### Films with (110) faces that contain cadmium: work function and density of states near the Fermi level

Here you will find 7 films with (110) faces that contain cadmium with their work function and density of states near the Fermi level, each value calculated using LDA as implemented in GPAW.

```
crystal              crystal structure                    film  work function (eV)  DOS within 0.2 eV of the Fermi level (states/eV per atom)
SrCa2Mg3Sc3Cd3(110)                  –  8 Å, Ca at the surface               3.474                                                      1.227
CdSe(110)                    rock salt                   6.0 Å               5.121                                                      0.349
SrMgScCd(110)                        –  8 Å, Sr at the surface               3.293                                                      1.238
Ba2SrMg3Sc3Cd3(110)                  –  8 Å, Ba at the surface               3.035                                                      1.041
LiCd(110)                        Fd-3m                   9.2 Å               4.156                                                      0.330
CdNi2O3(110)                         –  9 Å, Cd at the surface               4.650                                                      0.709
Cd2SeS(110)                     P4/mmm                   8.2 Å               5.281                                                      0.155
```

As a rough rule in this set, the higher the density of states near the Fermi level, the smaller the work function, with some pairs breaking the pattern. A case that breaks the pattern is SrCa2Mg3Sc3Cd3(110). Its density of states near the Fermi level of 1.227 states/eV per atom is higher than the 1.041 states/eV per atom of Ba2SrMg3Sc3Cd3(110), and yet its work function, at 3.474 eV, is larger than the 3.035 eV of Ba2SrMg3Sc3Cd3(110).

Of all entries, SrMgScCd(110) has the highest density of states near the Fermi level (1.238 states/eV per atom) and Cd2SeS(110) has the lowest density of states near the Fermi level (0.155 states/eV per atom). For the 3 entries that contain magnesium, the density of states near the Fermi level averages 1.169 states/eV per atom. For all other entries the average is 0.386 states/eV per atom.